We look at 9 crystals of space group R-3m that contain chlorine in this table. The minimum optical phonon frequency, elastic constant C11, elastic constant C44 and elastic constant C33 were calculated with PET-OMat-S, using UPET.

| crystal | min. optical phonon at Γ (cm⁻¹) | C11 (GPa) | C44 (GPa) | C33 (GPa) |
|---|---|---|---|---|
| GdTaP2Cl2 | −103.90 | 89 | 25 | 74.97 |
| ScTaP2Cl2 | −117.36 | 67 | 22 | 61.92 |
| Li4BrCl3 | 59.29 | 58 | 17 | 60.71 |
| Cd2AsCl | −51.22 | 62 | 4 | 49.03 |
| Li4AsCl | −71.96 | 54 | 8 | 31.68 |
| CsLaCl4 | 41.34 | 34 | 12 | 28.41 |
| Cs2Rb2PCl | 35.94 | 18 | 5 | 11.53 |
| Ca10As5Br4Cl | 19.31 | 65 | 14 | 47.09 |
| YTaP2Cl2 | −107.12 | 93 | 26 | 62.82 |

The minimum optical phonon frequency spans a range from −117.36 cm⁻¹ for ScTaP2Cl2 to 59.29 cm⁻¹ for Li4BrCl3. The minimum optical phonon frequency and the elastic constant C11 mostly move in opposite directions here. Where the minimum optical phonon frequency is higher, the elastic constant C11 is usually lower. The tendency does not always hold. For Li4BrCl3 the minimum optical phonon frequency is 59.29 cm⁻¹, for Cs2Rb2PCl it is 35.94 cm⁻¹. The elastic constant C11 of Li4BrCl3 is 58 GPa, which is higher than the 18 GPa of Cs2Rb2PCl. The same happens with Ca10As5Br4Cl and Li4AsCl. Ca10As5Br4Cl has a higher minimum optical phonon frequency than Li4AsCl (19.31 cm⁻¹ vs. −71.96 cm⁻¹). But the elastic constant C11 of Ca10As5Br4Cl is higher: 65 GPa vs. 54 GPa. The mean minimum optical phonon frequency is −109.46 cm⁻¹ for the 3 crystals that contain tantalum. It is 5.45 cm⁻¹ for all the others. Look at the table of phonon frequencies. A negative value there stands for an imaginary frequency. An imaginary frequency means the structure is not stable in this form. Keep in mind that these calculations do not show whether every crystal here can be made. Some of them exist only on paper.